# Defect formation energy, outward shift of the neighbours and maximum shift of a host atom of point defects in crystals that contain oxygen

The table below lists the defect formation energy, outward shift of the neighbours and maximum shift of a host atom of 10 point defects in crystals that contain oxygen. All values were calculated with SevenNet-0+D3(BJ) in SevenNet.

```
crystal  crystal structure                                                                 defect  defect formation energy (eV)  mean outward shift of neighbours (Å)  max. shift of a host atom (Å)
Si3GeO8                 C2                             Si vacancy (site 2 of 2), cell of 47 atoms                          14.7                                -0.206                          0.989
ScInO3            P6_3/mmc                                           Sc vacancy, cell of 29 atoms                          14.0                                 0.032                          0.091
SnSiO4                Cmmm  Si vacancy, +1.5% biaxial strain in the (001) plane, cell of 23 atoms                          13.4                                 0.211                          0.381
Si2N2O              Cmc2_1                                           Si vacancy, cell of 29 atoms                          12.8                                 0.081                          0.219
HfO2                Pca2_1                              O vacancy (4-fold site), cell of 23 atoms                           7.3                                 0.000                          0.085
Nb2O5                 C2/c                             O vacancy (next to 3 Nb), cell of 27 atoms                           5.0                                 0.170                          0.340
AlGaO3                 R3c                                    Ga-on-Al antisite, cell of 40 atoms                           3.1                                 0.053                          0.064
Hg2SO4                P2/c                                           Hg vacancy, cell of 27 atoms                           1.7                                -0.057                          0.468
TeO2              P4_12_12                                           Te vacancy, cell of 23 atoms                           1.4                                 0.274                          0.840
CaCl2O4                  –                                    Cl vacancy, sheet, cell of 27 atoms                           1.1                                -0.362                          0.676
```

The maximum shift of a host atom and the defect formation energy appear to vary independently of each other within this set. Among the 3 entries that contain silicon, the mean defect formation energy is 13.6 eV. Among the other entries, it is 4.8 eV. The defect formation energy ranges from 1.1 eV for the Cl vacancy in CaCl2O4 to 14.7 eV for the Si vacancy in Si3GeO8. Each defect is neutral. The atoms added or removed are exchanged with the pure elements, and the energies refer to this.